We calculated the density and mean nearest-neighbour distance of 12 crystals of space group R3m with SevenNet-l3i5, running the calculations in SevenNet. The table gathers the results. The mean atomic mass was not calculated in the usual sense. You can get it from the formula alone.

```
crystal      mean atomic mass (u)  density (g/cm³)  mean nearest-neighbour distance (Å)
AlCuO2                         31             4.36                                 1.84
ScZnGaO4                       35             4.96                                 1.99
Ti3V2CN4                       31             5.59                                 2.09
Ga6InSb5N2                     84             5.64                                 2.39
Al2Ga3SbAs4                    68             4.57                                 2.50
MgCd3Se2S2                     73             4.45                                 2.59
CsGeCl3                        62             2.98                                 2.70
CdHg3Se4                      129             6.97                                 2.71
In2SbAs                       107             5.35                                 2.75
Mg2Zn2HgTe5                   102             5.12                                 2.76
MnCdTe2                       106             5.14                                 2.77
CsLuBr2Cl2                     90             4.29                                 2.89
```

Sort the rows by mean atomic mass and the mean nearest-neighbour distance mostly climbs along with it, so a higher mean atomic mass usually means a larger mean nearest-neighbour distance. CdHg3Se4 and CsLuBr2Cl2 run against this tendency. CdHg3Se4 has the higher mean atomic mass of the two (129 u and 90 u), while its mean nearest-neighbour distance is smaller (2.71 Å and 2.89 Å).